**Substitution energy, change in volume per atom and distance to the site's neighbours across point defects in crystals that contain mercury**

Here you will find 6 point defects in crystals that contain mercury, each with its substitution energy, change in volume per atom and distance to the site's neighbours as calculated in the unnamed code at the r2SCAN level.

| crystal | crystal structure | defect | substitution energy (eV) | change in volume (%) | mean distance to neighbours (Å) |
|---|---|---|---|---|---|
| MgCd2Hg2Te5 | I-4m2 | Se-doped, cell of 30 atoms | −0.1 | −1.18 | 2.710 |
| HgS | zinc blende | Ag-doped, cell of 54 atoms | 0.8 | −0.57 | 2.513 |
| Cd2Hg2Te3Se | R3m | Al-doped, cell of 32 atoms | −0.4 | −0.35 | 2.673 |
| Cu2HgSnTe4 | I-42m | Na-doped, cell of 32 atoms | −0.9 | 0.42 | 2.927 |
| Ag2HgSnSe2S2 | C2 | Cl-doped, cell of 32 atoms | 0.0 | 1.87 | 3.032 |
| AlAgHg2S4 | I-42m | Pb-doped, cell of 40 atoms | 0.6 | 2.77 | 2.850 |

Looking at the distance to the site's neighbours, Ag-doped HgS is at the low end of the table with 2.513 Å and Cl-doped Ag2HgSnSe2S2 at the high end with 3.032 Å. In general, where the distance to the site's neighbours is larger, the change in volume per atom is larger too, with some exceptions. Se-doped MgCd2Hg2Te5 and Ag-doped HgS go against this: Se-doped MgCd2Hg2Te5 has a distance to the site's neighbours of 2.710 Å and Ag-doped HgS one of 2.513 Å, but the change in volume per atom is −1.18 % for Se-doped MgCd2Hg2Te5 and −0.57 % for Ag-doped HgS, so that of Se-doped MgCd2Hg2Te5 is smaller. Each defect is neutral, and its energy is taken relative to the pure elements, with which atoms are exchanged.